## A computational survey of elastic constant C11, lattice parameter a and Young's modulus in crystals with the bcc structure

The table lists the elastic constant C11, lattice parameter a and Young's modulus of 9 crystals with the bcc structure, calculated at the PET-OMAD-S level with UPET.

| crystal | C11 (GPa) | a (Å) | Young's modulus (GPa) |
|---|---|---|---|
| W | 439.1 | 3.1552 | 314.44 |
| Bi | 60.1 | 3.9098 | 23.46 |
| Sb | 86.2 | 3.7296 | 42.64 |
| Tl | 35.7 | 3.8480 | 16.08 |
| Nb | 196.3 | 3.2736 | 63.39 |
| Mo | 425.0 | 3.1300 | 247.50 |
| Ta | 205.3 | 3.2814 | 73.69 |
| Ca | 20.3 | 4.3107 | 19.87 |
| Na | 8.3 | 4.1695 | 5.93 |

A higher Young's modulus is, for the most part, accompanied by a higher elastic constant C11. One departure from the trend concerns Ca and Tl: the Young's modulus of Ca is higher (19.87 GPa versus 16.08 GPa), yet its elastic constant C11 (20.3 GPa) is lower than that of Tl (35.7 GPa). The Young's modulus ranges from 5.93 GPa for Na to 314.44 GPa for W.